# Calculated density and volume per atom of crystals that contain titanium

Below are 9 crystals that contain titanium. Their density and volume per atom were calculated using PBE as implemented in VASP 6.6.1. Note on the columns: the mean atomic mass is taken from the formula, not calculated.

| crystal | structure | density (g/cm³) | volume per atom (Å³) | mean atomic mass (u) |
|---|---|---|---|---|
| Ti2Sn | Pn-3m | 3.5 | 33.74 | 71.5 |
| TiNbAs6 | Fm-3m | 4.1 | 30.15 | 73.8 |
| TiAs3Te | Pmmm | 5.8 | 22.77 | 80.0 |
| Ti3Se | P-6m2 | 5.2 | 17.60 | 55.6 |
| ZrTi3Ge8 | C222 | 6.7 | 16.79 | 68.0 |
| MgTi2N2 | P-3m1 | 3.4 | 14.56 | 29.6 |
| Ti3PO6 | Fm-3m | 4.5 | 9.94 | 27.1 |
| MgTi3O4 | Pm-3m | 4.8 | 9.93 | 29.0 |
| TiH3 | Im-3m | 3.3 | 6.44 | 12.7 |

At the top end, Ti2Sn reaches a volume per atom of 33.74 Å³, and at the bottom end TiH3 has 6.44 Å³. On the whole, the mean atomic mass is higher where the volume per atom is larger. Compare Ti2Sn and TiAs3Te: 33.74 Å³ against 22.77 Å³ for the volume per atom, but 71.5 u against 80.0 u for the mean atomic mass, so the mean atomic mass of Ti2Sn is lower despite its larger volume per atom.